Crystals that contain indium, calculated formation energy, elastic constant C11 and density

The table below gives the formation energy, elastic constant C11 and density of 8 crystals that contain indium, which I calculated with PBE+D3(BJ) in CP2K. Unlike the other columns, the mean atomic mass is fixed by the formula.

```
crystal            formation energy (eV/atom)  C11 (GPa)  density (g/cm³)  mean atomic mass (u)
InAlSb2 (R3m)                           -0.06       84.4             4.98                    96
LiInAg2 (Heusler)                       -0.24       82.2             8.10                    84
In2PN (P-4m2)                            0.04      148.1             5.56                    69
Ga2In2Bi3As (R3m)                        0.04       62.9             6.72                   134
In2Te5 (I4/m)                           -0.29       47.0             6.05                   124
InN (wurtzite)                           0.00      202.7             6.71                    64
AlInB2Sb4 (P-4m2)                        0.38      109.5             5.48                    81
GaIn2N3 (I-4m2)                         -0.11      242.6             6.55                    57
```

- GaIn2N3 has the highest elastic constant C11 in the table, at 242.6 GPa, and In2Te5 the lowest, at 47.0 GPa.
- Crystals with a higher elastic constant C11 mostly have a lower mean atomic mass.
- InAlSb2 and LiInAg2 go against this: InAlSb2 has the higher elastic constant C11 of the two (84.4 GPa against 82.2 GPa), yet its mean atomic mass is higher (96 u against 84 u).
- Mean elastic constant C11: 197.8 GPa for the 3 crystals that contain nitrogen, 77.2 GPa for the rest.